## Point defects in crystals that contain indium and their calculated distance to the site's neighbours and change in volume per atom

The following table summarizes the distance to the site's neighbours and change in volume per atom of 8 point defects in crystals that contain indium, as calculated with VASP 6.6.1 at the PBEsol level.

```
crystal,crystal structure,defect,mean distance to neighbours (Å),change in volume (%)
AlInAs2,P-3m1,25% Sn,3.08,6.8
AlInP2,R3m,"25% Ge, −2.4% biaxial strain in the (0001) plane",2.60,3.8
In4As3P,Amm2,12.5% Pb,2.73,2.8
Sc5InN6,P-3m1,4.17% Si,2.44,2.6
InN,wurtzite,12.5% C,2.17,1.0
Ga2InN3,P3m1,8.33% Mg,2.09,0.3
Ti2InN3,P-3m1,"O-doped, cell of 24 atoms",2.29,0.3
InAs,wurtzite,"O-doped, −2% biaxial strain in the (0001) plane, cell of 36 atoms",2.29,-1.6
```

A larger change in volume per atom is generally accompanied by a larger distance to the site's neighbours, although the trend is not strict. This tendency does not hold for InN with 12.5% C and O-doped Ti2InN3. Although InN with 12.5% C has the larger change in volume per atom of the two (1.0 % against 0.3 %), its distance to the site's neighbours, 2.17 Å, is smaller than that of O-doped Ti2InN3, 2.29 Å. Of all entries, AlInAs2 with 25% Sn shows the largest distance to the site's neighbours (3.08 Å) and Ga2InN3 with 8.33% Mg the smallest (2.09 Å). The 4 crystals that contain nitrogen have a mean distance to the site's neighbours of 2.25 Å, compared with 2.67 Å for the others.